### Distance to the site's neighbours, substitution energy and change in volume per atom across iodine-doped crystals

This table gives calculated distance to the site's neighbours, substitution energy and change in volume per atom for 15 iodine-doped crystals. The calculations used PET-MAD-S 1.6 and were run in UPET.

<table>
<tr><th>crystal</th><th>crystal structure</th><th>defect</th><th>mean distance to neighbours (Å)</th><th>substitution energy (eV)</th><th>change in volume (%)</th></tr>
<tr><td>CdHgTeS</td><td>R3m</td><td>I-doped, cell of 28 atoms</td><td>3.18</td><td>-0.34</td><td>3.6</td></tr>
<tr><td>PdTeSe</td><td>P3m1</td><td>I-doped, cell of 27 atoms</td><td>2.77</td><td>0.30</td><td>3.5</td></tr>
<tr><td>Li2Mg3As2S</td><td>P4/mmm</td><td>I-doped, cell of 32 atoms</td><td>2.89</td><td>2.01</td><td>3.2</td></tr>
<tr><td>ZnCdSeS</td><td>P3m1</td><td>I-doped, cell of 36 atoms</td><td>2.92</td><td>0.72</td><td>3.1</td></tr>
<tr><td>Pb3SeS2</td><td>I4/mmm</td><td>I-doped, cell of 30 atoms</td><td>3.33</td><td>0.51</td><td>2.7</td></tr>
<tr><td>Cu3PSe4</td><td>Pmn2_1</td><td>I-doped, cell of 32 atoms</td><td>2.71</td><td>0.74</td><td>2.7</td></tr>
<tr><td>CuRh2Se4</td><td>spinel</td><td>I-doped, cell of 28 atoms</td><td>2.69</td><td>0.38</td><td>2.1</td></tr>
<tr><td>PbSe</td><td>rock salt</td><td>I-doped, cell of 32 atoms</td><td>3.31</td><td>0.54</td><td>1.9</td></tr>
<tr><td>Se</td><td>Pm-3m</td><td>I-doped, cell of 64 atoms</td><td>3.07</td><td>0.39</td><td>1.8</td></tr>
<tr><td>Ga2Se3</td><td>Cc</td><td>I-doped, cell of 50 atoms</td><td>2.80</td><td>0.73</td><td>1.7</td></tr>
<tr><td>Cd3HgSe2S2</td><td>Pmm2</td><td>I-doped, cell of 32 atoms</td><td>3.04</td><td>0.09</td><td>1.6</td></tr>
<tr><td>Zn4Hg2Te3Se3</td><td>P3m1</td><td>I-doped, cell of 36 atoms</td><td>2.99</td><td>0.12</td><td>1.5</td></tr>
<tr><td>Zn5Te3Se2</td><td>I-4m2</td><td>I-doped, cell of 30 atoms</td><td>2.81</td><td>0.46</td><td>0.9</td></tr>
<tr><td>ZnCdTe2</td><td>R3m</td><td>I-doped, cell of 28 atoms</td><td>2.98</td><td>0.16</td><td>0.9</td></tr>
<tr><td>ZrTe</td><td>WC type</td><td>I-doped, cell of 36 atoms</td><td>2.96</td><td>1.48</td><td>-0.1</td></tr>
</table>

Knowing the change in volume per atom of a crystal in this table says little about its distance to the site's neighbours. The change in volume per atom is largest for I-doped CdHgTeS (3.6 %) and smallest for I-doped ZrTe (-0.1 %).

Defect energies refer to neutral defects, with atoms exchanged with the pure elements.